Crystals that contain indium: Young's modulus, mean nearest-neighbour distance and elastic constant C11

This table holds calculated Young's modulus, mean nearest-neighbour distance and elastic constant C11 for 12 crystals that contain indium. The method is RPBE, the program SIESTA.

```
crystal,structure,Young's modulus (GPa),mean nearest-neighbour distance (Å),C11 (GPa)
Sr3In,Fm-3m,19.89,3.791,22
In4Sb3As,P-43m,49.07,2.819,54
Li3GaIn,R3m,58.98,2.797,81
InAs,Pa-3,60.23,2.687,75
In2AsP,P3m1,67.08,2.649,87
In4AsP3,P-43m,74.08,2.631,80
AlGaInP3,P3m1,100.66,2.432,126
In4AsN3,P-43m,93.96,2.322,114
Sc3InN4,P4/mmm,293.13,2.259,355
In2O3,R-3c,145.02,2.191,231
ScInO3,R32,164.31,2.138,255
GaInCu2O4,P-3m1,88.33,1.959,151
```

The mean nearest-neighbour distance mostly falls as the elastic constant C11 rises: a higher elastic constant C11 tends to mean a smaller mean nearest-neighbour distance. One exception is Sc3InN4. Its elastic constant C11 is higher than that of GaInCu2O4, 355 GPa against 151 GPa, but its mean nearest-neighbour distance is larger, 2.259 Å against 1.959 Å. Sr3In has the largest mean nearest-neighbour distance, 3.791 Å, and GaInCu2O4 the smallest, 1.959 Å.